## Table of minimum direct gaps for crystals of three elements

For 10 crystals of three elements, minimum direct gaps were calculated with G0W0@PBE using VASP and are tabulated below. All calculations used structures relaxed earlier with rev-vdW-DF2. The mean atomic mass is not calculated but follows from the formula.

| crystal | structure | mean atomic mass (u) | minimum direct gap (eV) |
|---|---|---|---|
| AlGaO3 | R3m | 29 | 3.9 |
| GeSiO3 | R-3 | 30 | 5.4 |
| Ge2TeSe | Pmc2_1 | 88 | 0.6 |
| WMo3Te8 | Pmm2 | 124 | 1.1 |
| Al2SeS | P-6m2 | 41 | 3.4 |
| SbTeCl | P6_3mc | 95 | 1.5 |
| SnPbO2 | P4mm | 89 | 2.3 |
| WMoSe4 | Cc | 99 | 1.4 |
| GeBi4Te7 | P-3m1 | 150 | 0.6 |
| Ga2SeS | P-6m2 | 63 | 2.0 |

For the 3 crystals that contain oxygen, the minimum direct gap averages 3.9 eV. The remaining crystals average 1.5 eV. A larger minimum direct gap tends to go with a lower mean atomic mass, with some exceptions. The trend does not hold for WMoSe4 and Ge2TeSe. WMoSe4 has the larger minimum direct gap, 1.4 eV against 0.6 eV, but its mean atomic mass is higher, 99 u against 88 u.